**Calculated mean nearest-neighbour distance and density for crystals of three elements**

For 10 crystals of three elements we calculated the mean nearest-neighbour distance and density with PBE, using CP2K, and the results are collected in the table below. Unlike the other columns, the mean atomic mass comes straight from the chemical formula and was not calculated. Because PBE usually overestimates volumes slightly, the densities it gives are slightly too low.

```json
[
  {"crystal": "Cu3AgPt", "structure": "Cm", "mean nearest-neighbour distance (Å)": 2.588, "mean atomic mass (u)": 99, "density (g/cm³)": 11.636},
  {"crystal": "YSc2N3", "structure": "C2/m", "mean nearest-neighbour distance (Å)": 2.275, "mean atomic mass (u)": 37, "density (g/cm³)": 4.835},
  {"crystal": "TiNb3Se8", "structure": "C2/m", "mean nearest-neighbour distance (Å)": 2.564, "mean atomic mass (u)": 80, "density (g/cm³)": 5.861},
  {"crystal": "NiPd3Si4", "structure": "R3", "mean nearest-neighbour distance (Å)": 2.492, "mean atomic mass (u)": 61, "density (g/cm³)": 7.307},
  {"crystal": "Y2AlN3", "structure": "P6_3mc", "mean nearest-neighbour distance (Å)": 2.084, "mean atomic mass (u)": 41, "density (g/cm³)": 4.302},
  {"crystal": "Sn4SeS7", "structure": "R3m", "mean nearest-neighbour distance (Å)": 2.631, "mean atomic mass (u)": 65, "density (g/cm³)": 4.254},
  {"crystal": "Sr2CdHg", "structure": "Heusler", "mean nearest-neighbour distance (Å)": 3.525, "mean atomic mass (u)": 122, "density (g/cm³)": 6.012},
  {"crystal": "SiPbO4", "structure": "F-43m", "mean nearest-neighbour distance (Å)": 1.692, "mean atomic mass (u)": 50, "density (g/cm³)": 3.304},
  {"crystal": "Al2GaN3", "structure": "P-3m1", "mean nearest-neighbour distance (Å)": 2.058, "mean atomic mass (u)": 28, "density (g/cm³)": 5.155},
  {"crystal": "In4AsN3", "structure": "P3m1", "mean nearest-neighbour distance (Å)": 2.254, "mean atomic mass (u)": 72, "density (g/cm³)": 6.273}
]
```

At one end of the range sits Sr2CdHg, whose mean nearest-neighbour distance is 3.525 Å, and at the other end sits SiPbO4, with 1.692 Å. The mean atomic mass and the mean nearest-neighbour distance broadly rise together: a higher mean atomic mass usually comes with a larger mean nearest-neighbour distance. A counterexample is TiNb3Se8, whose mean atomic mass (80 u) is higher than that of Sn4SeS7 (65 u) but whose mean nearest-neighbour distance (2.564 Å) is smaller than the value for Sn4SeS7 (2.631 Å).